Using PBEsol in GPAW, we calculate the work function and surface energy for each of 9 films that contain tin. The table shows the values.

| crystal | crystal structure | film | work function (eV) | surface energy (J/m²) |
|---|---|---|---|---|
| Rh2IrSn(100) | I4/mmm | 4.0 Å | 4.6 | 1.9 |
| MgNi2Sn(110) | Heusler | 10.8 Å | 4.2 | 1.2 |
| PtSn(11-20) | NiAs type | 4.1 Å | 4.7 | 1.1 |
| AuPd2Sn2(11-20) | P3m1 | 8.9 Å | 4.6 | 1.0 |
| SnC(001) | rock salt | 9.5 Å | 4.2 | 0.8 |
| Ag3Sn(100) | Pmmn | 9.6 Å | 4.5 | 0.8 |
| Mg3Sn(111) | Cu3Au type | 10.3 Å | 3.8 | 0.6 |
| NaSnSb(10-10) | P6_3mc | 7.5 Å | 3.6 | 0.5 |
| In6Sn(100) | C2/m | 11.2 Å | 4.0 | 0.5 |

Sorting the rows by surface energy shows that the work function mostly grows along with it, so a higher surface energy tends to mean a larger work function. MgNi2Sn(110) and AuPd2Sn2(11-20) go against this tendency: MgNi2Sn(110) has the higher surface energy (1.2 J/m² against 1.0 J/m²), yet its work function is smaller, 4.2 eV against 4.6 eV. Of all entries, PtSn(11-20) shows the largest work function (4.7 eV) and NaSnSb(10-10) the smallest work function (3.6 eV).